# Computed electron affinity, ionisation energy and band gap for films with (10-10) faces

The table lists electron affinity, ionisation energy and band gap for 9 films with (10-10) faces, calculated with LAK in VASP. Geometry came from a prior PBEsol relaxation.

```
crystal            crystal structure              film  electron affinity (eV)  ionisation energy (eV)  band gap (eV)
MgO(10-10)                  P6_3/mmc            18.1 Å                     1.9                   5.603           3.66
AlN(10-10)                  wurtzite            10.8 Å                     2.8                   5.877           3.12
Ge(10-10)                   P6_3/mmc  13.8 Å, H-capped                     3.4                   4.363           1.01
Al6SbAs3P2(10-10)               P31m            18.1 Å                     3.6                   5.600           2.02
SiO2(10-10)                   P3_121            10.0 Å                     3.7                   8.183           4.52
GaN(10-10)                  wurtzite            11.0 Å                     3.8                   5.915           2.14
PbSnS2(10-10)                   R-3m             7.1 Å                     3.9                   5.051           1.11
Sn3Se2S(10-10)                 P-3m1             7.2 Å                     4.0                   5.058           1.01
InAs(10-10)                 wurtzite            14.9 Å                     4.1                   5.130           0.99
```

In most pairs of crystals, the one with the larger band gap also has the higher ionisation energy. Compare MgO(10-10) and GaN(10-10): band gap is 3.66 eV and 2.14 eV, ionisation energy is 5.603 eV and 5.915 eV. So MgO(10-10) has the larger band gap but the lower ionisation energy.